**Band gaps, crystals that contain oxygen**

Table lists 7 crystals that contain oxygen with band gaps, calculated with WC in FLEUR MaX-R8.1. Geometry from a prior relaxation with PBE. The mean atomic mass needs no calculation and is given from the formula.

<table>
<tr><th>crystal</th><th>structure</th><th>band gap (eV)</th><th>mean atomic mass (u)</th></tr>
<tr><td>Y2O3</td><td>Pbcn</td><td>4.26</td><td>45.16</td></tr>
<tr><td>Lu2YAl3O9</td><td>Cmmm</td><td>2.93</td><td>44.25</td></tr>
<tr><td>ZrTiO4</td><td>I-4m2</td><td>2.18</td><td>33.85</td></tr>
<tr><td>MgZn5O6</td><td>Cm</td><td>1.00</td><td>37.27</td></tr>
<tr><td>TaPb2BiO6</td><td>Fm-3m</td><td>0.65</td><td>90.03</td></tr>
<tr><td>SiTeO4</td><td>Cmmm</td><td>0.31</td><td>36.61</td></tr>
<tr><td>MgCdO2</td><td>P4/mmm</td><td>0.24</td><td>42.18</td></tr>
</table>

Of all entries, Y2O3 has the largest band gap and MgCdO2 the smallest (4.26 eV and 0.24 eV). No clear relation between band gap and mean atomic mass in this table.